For this sheet I ran PBE+D2 calculations in Quantum ESPRESSO on 11 crystals of two elements. The table gives the resulting band gap and volume per atom. I obtained the mean atomic mass from the formula of each crystal, not from the calculations.

| crystal | band gap (eV) | volume per atom (Å³) | mean atomic mass (u) |
|---|---|---|---|
| BN (zinc blende) | 4.48 | 5.889 | 12.4 |
| SiC (zinc blende) | 1.37 | 10.310 | 20.0 |
| Si3N4 (P6_3/m) | 4.32 | 10.514 | 20.0 |
| AlN (wurtzite) | 4.13 | 10.558 | 20.5 |
| FeSe (NiAs type) | 0.00 | 15.284 | 67.4 |
| NbMo (CsCl type) | 0.00 | 16.817 | 94.4 |
| MoSe2 (P6_3/mmc) | 0.84 | 20.631 | 84.6 |
| AlAs (wurtzite) | 1.70 | 22.507 | 51.0 |
| MgCl2 (R-3m) | 5.59 | 22.785 | 31.7 |
| Mg3Sb2 (P-3m1) | 0.20 | 25.855 | 63.3 |
| CuI (wurtzite) | 1.32 | 26.263 | 95.2 |

In most cases, the crystal with the higher mean atomic mass has the smaller band gap. One counterexample is CuI compared with FeSe. Its mean atomic mass is higher (95.2 u versus 67.4 u), while its band gap is larger (1.32 eV versus 0.00 eV). The 3 crystals that contain nitrogen have a mean band gap of 4.31 eV. For the others the mean is 1.38 eV.